**Calculated volume per atom and density for crystals that contain gold**

This table holds the volume per atom and density of 9 crystals that contain gold. The numbers come from LDA calculations run in ABINIT. The mean atomic mass does not come from the calculations. You can get it from the formula alone.

| crystal | volume per atom (Å³) | density (g/cm³) | mean atomic mass (u) |
|---|---|---|---|
| TiAu (Pmma) | 15.76 | 12.9 | 122.4 |
| AlAu (CsCl type) | 15.65 | 11.9 | 112.0 |
| AgAu (R-3m) | 16.30 | 15.5 | 152.4 |
| CuAu (R-3m) | 14.07 | 15.4 | 130.3 |
| ZnAu (CsCl type) | 14.80 | 14.7 | 131.2 |
| AgAu (WC type) | 16.34 | 15.5 | 152.4 |
| TiAu (WC type) | 16.02 | 12.7 | 122.4 |
| AlAu2 (I4/mmm) | 15.73 | 14.8 | 140.3 |
| CuAu (P4/mmm) | 13.73 | 15.8 | 130.3 |

Crystals with a higher density tend to have a higher mean atomic mass as well. The trend is not strict. For CuAu (P4/mmm) the density is 15.8 g/cm³, for AlAu2 it is 14.8 g/cm³. So CuAu (P4/mmm) has the higher density. But the mean atomic mass of CuAu (P4/mmm) (130.3 u) is lower than that of AlAu2 (140.3 u). Here the atomic mass does not decide the result. The atoms of AlAu2 are heavier, yet it is the less dense crystal. Each atom has 15.73 Å³ of space, against 13.73 Å³ in CuAu (P4/mmm). Since density is mean atomic mass over volume per atom, that is the reason. CuAu (P4/mmm) has the highest density in the table, with 15.8 g/cm³. AlAu has the lowest density, with 11.9 g/cm³.